## Densities of states near the Fermi level calculated for crystals that contain molybdenum

We calculated the densities of states near the Fermi level of 12 crystals that contain molybdenum with PBEsol in GPAW 26.7.0. The table gives the values. The calculations started from crystal structures that had been relaxed with PBE. The mean atomic mass was taken from the chemical formula and was not calculated.

\begin{tabular}{lrr}
\hline
crystal & DOS within 0.2 eV of the Fermi level (states/eV per atom) & mean atomic mass (u) \\
\hline
Ta2Co3Mo3 (Amm2) & 1.3 & 103.32 \\
Ti2NiMo3 (Cm) & 1.2 & 73.71 \\
Co6WMo (P-6m2) & 1.0 & 79.17 \\
RuMoS5 (I4mm) & 1.0 & 51.05 \\
CrMo3N4 (P2/m) & 0.6 & 49.48 \\
Nb3Mo4 (C2/m) & 0.5 & 94.65 \\
Ti2NbMoSi4 (Pmm2) & 0.5 & 49.62 \\
Ti2TaMoSi4 (Pmm2) & 0.4 & 60.62 \\
WMoO5 (I4mm) & 0.4 & 51.40 \\
WMoC2 (P-3m1) & 0.3 & 75.95 \\
Ni2RuMo3Si3 (P3m1) & 0.3 & 65.62 \\
WMoSi4 (C2/m) & 0.1 & 65.36 \\
\hline
\end{tabular}

No clear connection between the mean atomic mass and the density of states near the Fermi level was found in this set. The highest density of states near the Fermi level in the table was found for Ta2Co3Mo3 (1.3 states/eV per atom), the lowest density of states near the Fermi level for WMoSi4 (0.1 states/eV per atom). With a mean atomic mass of 51.05 u for RuMoS5 and 51.40 u for WMoO5, the two crystals were close in mean atomic mass, yet their density of states near the Fermi level came out clearly apart, at 1.0 states/eV per atom and 0.4 states/eV per atom.